Crystals of space group P-4m2 that contain phosphorus: bulk modulus, mean nearest-neighbour distance and elastic constant C44

For 7 crystals of space group P-4m2 that contain phosphorus, the table gives bulk modulus, mean nearest-neighbour distance and elastic constant C44. Everything in it was computed with MACE-MPA-0 in MACE.

| crystal | bulk modulus (GPa) | mean nearest-neighbour distance (Å) | C44 (GPa) |
|---|---|---|---|
| Mg2PbP2 | 61 | 2.73 | 5.1 |
| Mg2CdAsP | 57 | 2.69 | 26.5 |
| Mg2CdP2 | 62 | 2.63 | 28.5 |
| Al2Ga2Sb3P | 58 | 2.59 | 39.0 |
| In2PN | 77 | 2.31 | 33.6 |
| Ga2PN | 80 | 2.13 | 43.4 |
| Al2PN | 127 | 2.05 | 79.8 |

Of all the crystals listed, Al2PN has the highest elastic constant C44 and Mg2PbP2 the lowest elastic constant C44: 79.8 GPa and 5.1 GPa, respectively. Going up in mean nearest-neighbour distance, the elastic constant C44 mostly goes down: a larger mean nearest-neighbour distance tends to come with a lower elastic constant C44. Al2Ga2Sb3P doesn't fit that tendency. Its mean nearest-neighbour distance is larger than that of In2PN (2.59 Å against 2.31 Å), yet its elastic constant C44 is higher (39.0 GPa against 33.6 GPa). For the 3 crystals that contain magnesium, the mean elastic constant C44 is 20.0 GPa. For all the others it is 49.0 GPa.